We calculate the maximum shift of a host atom, gap between filled and empty levels and defect formation energy of 11 point defects in crystals that contain oxygen. We use LDA and run the calculations in the unnamed plane-wave code. The table below shows the results.

| crystal | crystal structure | defect | max. shift of a host atom (Å) | gap between filled and empty levels (eV) | defect formation energy (eV) |
|---|---|---|---|---|---|
| CrAuO2 | C2/m | Cr-on-Au antisite, cell of 32 atoms | 0.095 | 0.00 | −0.414 |
| Al3GaO6 | R3 | O vacancy (site 1 of 2), cell of 39 atoms | 0.500 | 3.86 | 6.112 |
| AlGa2InO6 | R3 | In vacancy, cell of 39 atoms | 0.192 | 0.00 | 8.722 |
| TiO2 | P4_2/mnm | H interstitial, cell of 25 atoms | 0.275 | 0.00 | −0.026 |
| La2O3 | C2/m | O vacancy (4-fold site), −2.4% biaxial strain in the (10-10) plane, cell of 29 atoms | 0.105 | 0.22 | 7.063 |
| YAl3O6 | R3 | H interstitial, cell of 41 atoms | 0.124 | 0.00 | 3.223 |
| NaInW2O8 | P2 | W vacancy (4-fold site), cell of 23 atoms | 1.187 | 2.86 | 12.644 |
| La3YO6 | Cm | La vacancy (site 2 of 3), cell of 29 atoms | 0.889 | 0.00 | 12.992 |
| SiO2 | P4_2/mnm | H interstitial, cell of 25 atoms | 0.171 | 0.00 | 5.747 |
| Y2O3 | R-3c | O vacancy, cell of 29 atoms | 0.095 | 1.12 | 0.701 |
| Li2SiO3 | Cmc2_1 | Li-on-Si antisite, cell of 48 atoms | 0.539 | 0.14 | 10.588 |

- At the top of the defect formation energy scale stands the La vacancy in La3YO6, with 12.992 eV. At the bottom stands the Cr-on-Au antisite in CrAuO2, with −0.414 eV.
- As a rule, a higher defect formation energy comes with a larger maximum shift of a host atom. The rule is a tendency, not a law.
- An exception is the O vacancy in La2O3 against the H interstitial in TiO2. Its defect formation energy is higher (7.063 eV against −0.026 eV), yet its maximum shift of a host atom is smaller (0.105 Å against 0.275 Å).

The defects have no charge, and their energies assume exchange of atoms with the pure elements.